### Table of calculated distance to the site's neighbours and change in volume per atom for point defects in crystals that contain oxygen

For 10 point defects in crystals that contain oxygen, the distance to the site's neighbours and change in volume per atom were calculated with MACE-MPA-0 using MACE. The results are collected in the following table.

| crystal | crystal structure | defect | mean distance to neighbours (Å) | change in volume (%) |
|---|---|---|---|---|
| SrBi2O6 | P-31m | Ti-doped, cell of 27 atoms | 1.991 | −3.51 |
| MgZn3Cd2O6 | P3m1 | 11.1% Al | 1.820 | −0.78 |
| SiGeO4 | Pmmm | B-doped, cell of 36 atoms | 1.981 | −0.46 |
| BaTiO3 | R3m | V-doped, −3% biaxial strain in the (0001) plane, cell of 35 atoms | 1.969 | −0.23 |
| Rb2Al2As2O7 | Imm2 | 7.14% N | 1.806 | 0.35 |
| TiGeN2O | Cm | 8.33% C | 1.984 | 0.76 |
| MgCdSn2O6 | R3 | 25% In | 2.207 | 1.28 |
| IrRu3O8 | Cmmm | Bi-doped, cell of 24 atoms | 2.212 | 4.76 |
| NbInO4 | P2/c | Se-doped, cell of 24 atoms | 2.479 | 6.67 |
| RuO2 | rutile | 25% Bi | 2.227 | 9.41 |

Of the crystals in the table, RuO2 with 25% Bi has the largest change in volume per atom at 9.41 %, and Ti-doped SrBi2O6 the smallest at −3.51 %. Crystals with a larger change in volume per atom tend to have a larger distance to the site's neighbours as well, although the relation is not strict. The tendency does not hold for Rb2Al2As2O7 with 7.14% N and Ti-doped SrBi2O6: with 0.35 % the change in volume per atom of Rb2Al2As2O7 with 7.14% N is larger than the −3.51 % of Ti-doped SrBi2O6, while the distance to the site's neighbours of Rb2Al2As2O7 with 7.14% N, 1.806 Å, is smaller than that of Ti-doped SrBi2O6, 1.991 Å.